The table below lists the Young's modulus and elastic constant C33 of 15 crystals of space group P4/mmm, calculated with MACE-MPA-0 in MACE 0.3.16. The column for mean atomic mass follows from each formula and is not an output of the calculations.

```
crystal	mean atomic mass (u)	Young's modulus (GPa)	C33 (GPa)
GaInSb2	107.0	49.16	109.2
CuPbO2	75.7	99.58	127.7
In2CO	64.4	146.15	264.4
SrZnO2	46.2	147.57	206.0
KLaCr2O6	37.8	179.52	226.6
Ba2LaTi3O8	48.9	188.99	172.7
K2TaBiO6	56.4	193.69	255.7
Ba2ZrTiO6	51.0	229.01	271.4
Fe2Mo2N	63.5	233.08	414.1
Sr2ZrHfO6	54.1	234.46	324.3
MnNi9Pt2	81.1	240.90	274.3
BaZrAl2O6	37.9	272.19	298.6
SrZrAl2O6	32.9	303.92	346.9
CaZrAl2O6	28.1	314.47	357.4
TaCo2Ir	122.8	375.47	404.5
```

Young's modulus and elastic constant C33 tend to rise together here, with some exceptions. Against the tendency, Ba2LaTi3O8 shows a higher Young's modulus than In2CO (188.99 GPa vs. 146.15 GPa), while its elastic constant C33 is lower (172.7 GPa vs. 264.4 GPa). Along the series CaZrAl2O6 357.4 GPa, SrZrAl2O6 346.9 GPa, BaZrAl2O6 298.6 GPa, one element moves down its group and the elastic constant C33 falls at each step. The highest elastic constant C33 in the table belongs to Fe2Mo2N (414.1 GPa), the lowest to GaInSb2 (109.2 GPa).